Crystals of space group P6_3/mmc: formation energy, volume per atom and density

The table below gives the calculated formation energy, volume per atom and density of 9 crystals of space group P6_3/mmc, obtained with r2SCAN in VASP 6.6.1. Note on the columns: the mean atomic mass is taken from the formula, not calculated.

| crystal | formation energy (eV/atom) | mean atomic mass (u) | volume per atom (Å³) | density (g/cm³) |
|---|---|---|---|---|
| Ta2Al3C4 | −0.410 | 55 | 11.1 | 8.1 |
| Co2Ge | 0.078 | 63 | 11.2 | 9.4 |
| Zr3C2 | −0.880 | 60 | 15.9 | 6.2 |
| LiIn3 | −0.187 | 88 | 23.2 | 6.3 |
| Hf3C2 | −0.906 | 112 | 15.1 | 12.3 |
| Ti3C2 | −0.863 | 34 | 12.3 | 4.5 |
| RbCdBr3 | −1.548 | 88 | 33.9 | 4.3 |
| Ti3Ga | −0.358 | 53 | 16.2 | 5.5 |
| Na2MgPb | −0.252 | 69 | 28.3 | 4.1 |

The volume per atom generally runs against the density: where one is higher, the other is usually smaller. The tendency does not hold for LiIn3 against Ti3C2: the density is higher for LiIn3 (6.3 g/cm³ against 4.5 g/cm³), whereas its volume per atom is larger (23.2 Å³ against 12.3 Å³). Although LiIn3 has the larger volume per atom, it is the denser of the two. The reason is its heavier atoms: the mean atomic mass is 88 u against 34 u for Ti3C2. In Ti3C2 12.3 Å³, Zr3C2 15.9 Å³, Hf3C2 15.1 Å³, where one element moves down its group, the volume per atom shows no steady trend. The volume per atom ranges from 11.1 Å³ for Ta2Al3C4 to 33.9 Å³ for RbCdBr3. The 4 crystals that contain carbon have a mean volume per atom of 13.6 Å³, against 22.6 Å³ for the rest.